In this table you will find 10 point defects in crystals that contain nickel. I computed their density of states near the Fermi level and maximum atomic spin moment with PBE, running VASP.

| crystal | crystal structure | defect | DOS within 0.4 eV of the Fermi level (states/eV per atom) | max. spin moment of an atom (μB) |
|---|---|---|---|---|
| NiO | rock salt | Al-doped, cell of 32 atoms | 0.492 | 1.51 |
| MnNiCu2As2 | P2_1/m | 25% Sb | 0.526 | 3.45 |
| Zn2Al3Ni5 | P4/mmm | 10% Fe | 0.534 | 2.18 |
| Fe2Ni | I4/mmm | 20% Zn | 0.789 | 2.53 |
| Co3NiSiGe | Pm | 16.7% Pd | 0.793 | 0.75 |
| Mn2Ni3Pd3 | P-4m2 | Ti-doped, cell of 32 atoms | 0.865 | 3.79 |
| Fe6Co5Ni | Pmmm | 10% Zn | 0.898 | 2.76 |
| FeCo2Ni | P4/mmm | 12.5% Zn | 0.940 | 2.67 |
| MnCoNi6 | P4/mmm | Co vacancy, cell of 31 atoms | 1.200 | 3.36 |
| Ni3Pd | Cu3Au type | 8.33% Au | 1.505 | 0.75 |

A plot of maximum atomic spin moment against density of states near the Fermi level for these crystals would show no clear trend. The density of states near the Fermi level hardly separates Fe2Ni with 20% Zn from Co3NiSiGe with 16.7% Pd, at 0.789 states/eV per atom and 0.793 states/eV per atom, while the maximum atomic spin moment does, at 2.53 μB and 0.75 μB. At one end of the range in density of states near the Fermi level stands Ni3Pd with 8.33% Au with 1.505 states/eV per atom, at the other Al-doped NiO with 0.492 states/eV per atom.